Here, 6 crystals of four elements are listed with their Poisson's ratio, Debye temperature and formation energy. Each value was computed with MACE-MPA-0 in MACE 0.3.16.

| crystal | Poisson's ratio | elastic Debye temperature (K) | formation energy (eV/atom) |
|---|---|---|---|
| KYSn2O6 (Fm-3m) | 0.255 | 545.54 | −2.0177 |
| CaMg9FeCo (P-6m2) | 0.256 | 344.23 | 0.1122 |
| MnFeNi5Pt (Immm) | 0.292 | 446.02 | −0.1557 |
| Si5Ge2SnC4 (R3) | 0.326 | 464.17 | 0.2514 |
| AgSnTeSe (R3m) | 0.346 | 174.15 | −0.2402 |
| ZnAg2SnS4 (Aem2) | 0.370 | 205.84 | −0.3834 |

Most crystals with a higher Debye temperature show a lower Poisson's ratio. This does not have to hold for every pair. Comparing Si5Ge2SnC4 and CaMg9FeCo shows an exception. The Debye temperature is higher for Si5Ge2SnC4 (464.17 K) than for CaMg9FeCo (344.23 K). The Poisson's ratio, however, is higher for Si5Ge2SnC4 (0.326) than for CaMg9FeCo (0.256). KYSn2O6 has a Debye temperature of 545.54 K. This is the highest Debye temperature in the table. AgSnTeSe has the lowest Debye temperature, at 174.15 K.